## Crystals of space group P4mm: Fermi velocity and density of states near the Fermi level

The table lists the Fermi velocity and density of states near the Fermi level of 6 crystals of space group P4mm, as calculated with LDA (VWN) in FLEUR. Prior to these calculations, the structures were relaxed with rev-vdW-DF2. The mean atomic mass is derived from the formula of each crystal rather than calculated.

| crystal | mean Fermi velocity (×10⁵ m/s) | DOS within 0.2 eV of the Fermi level (states/eV per atom) | mean atomic mass (u) |
|---|---|---|---|
| ZnSnTe2 | 5.96 | 0.411 | 109.82 |
| Cr2TeSe | 1.99 | 1.006 | 77.64 |
| CdSnSe2 | 4.44 | 0.232 | 97.27 |
| CdPbSe2 | 5.42 | 0.183 | 119.39 |
| Mn2TeSe | 2.57 | 0.705 | 79.11 |
| ZnSnS2 | 4.33 | 0.193 | 62.05 |

When the crystals are compared by Fermi velocity, those with the higher values are mostly found to have a higher mean atomic mass too. ZnSnTe2 and CdPbSe2 go against this. Although the Fermi velocity of ZnSnTe2 (5.96 ×10⁵ m/s) is higher than that of CdPbSe2 (5.42 ×10⁵ m/s), a lower mean atomic mass is obtained for ZnSnTe2: 109.82 u against 119.39 u.